# Crystals of space group R3: calculated elastic constant C33, elastic constant C13, longitudinal speed of sound and minimum direct gap

The following table gives calculated values of elastic constant C33, elastic constant C13, longitudinal speed of sound and minimum direct gap for 11 crystals of space group R3. The calculations were carried out in VASP at the PBEsol level.

```
crystal     C33 (GPa)  C13 (GPa)  longitudinal speed of sound (km/s)  minimum direct gap (eV)
Al5GaN6         368.3      103.8                                 9.7                    3.689
Al3InO6         354.8      111.8                                 8.5                    3.765
Mg2TiGeO6       275.2       92.3                                 8.2                    3.303
Li7VO6          171.2       62.7                                 7.9                    1.837
Li7NbO6         179.1       65.3                                 7.6                    4.054
Cd2GeSnO6       195.1      109.3                                 6.1                    0.827
ScAlGa2Se6      114.9       49.1                                 4.4                    0.835
Sc2AlGaSe6       81.8       28.9                                 4.4                    1.241
CsCdP3O6        135.9       21.7                                 4.2                    3.276
CsCdAs3O6        75.8       16.4                                 3.1                    2.638
ZrCdAu6Se6       39.2       12.3                                 1.8                    0.625
```

As a rule, though not without exceptions, the crystals with a higher elastic constant C33 are also those with a higher longitudinal speed of sound. One pair that departs from this trend is Cd2GeSnO6 and Li7VO6. Although the elastic constant C33 of Cd2GeSnO6 is higher (195.1 GPa compared with 171.2 GPa), its longitudinal speed of sound of 6.1 km/s is lower than the 7.9 km/s found for Li7VO6. Averaged over the 4 crystals that contain cadmium, the longitudinal speed of sound comes to 3.8 km/s, compared with 7.2 km/s for the others.